The table below lists the elastic constant C11 and lattice parameter a of 7 crystals with the half-Heusler structure that contain antimony, all calculated with PET-OMAD-S in UPET.

| crystal | C11 (GPa) | a (Å) |
|---|---|---|
| TaRuSb | 267 | 6.12 |
| InNiSb | 146 | 6.20 |
| MgCuSb | 105 | 6.16 |
| MgAuSb | 91 | 6.45 |
| LiZnSb | 76 | 6.30 |
| ZnAgSb | 71 | 6.34 |
| MgAgSb | 69 | 6.47 |

The elastic constant C11 ranges from 69 GPa for MgAgSb to 267 GPa for TaRuSb. The elastic constant C11 and the lattice parameter a run roughly against each other: a higher elastic constant C11 usually comes with a smaller lattice parameter a.

InNiSb and MgCuSb show that the rule can fail. The elastic constant C11 is higher for InNiSb (146 GPa) than for MgCuSb (105 GPa), whereas the lattice parameter a is larger for InNiSb (6.20 Å) than for MgCuSb (6.16 Å). Only one element differs between the members of the series MgCuSb 105 GPa, MgAgSb 69 GPa, MgAuSb 91 GPa, moving down a group, and the elastic constant C11 goes up at some steps and down at others.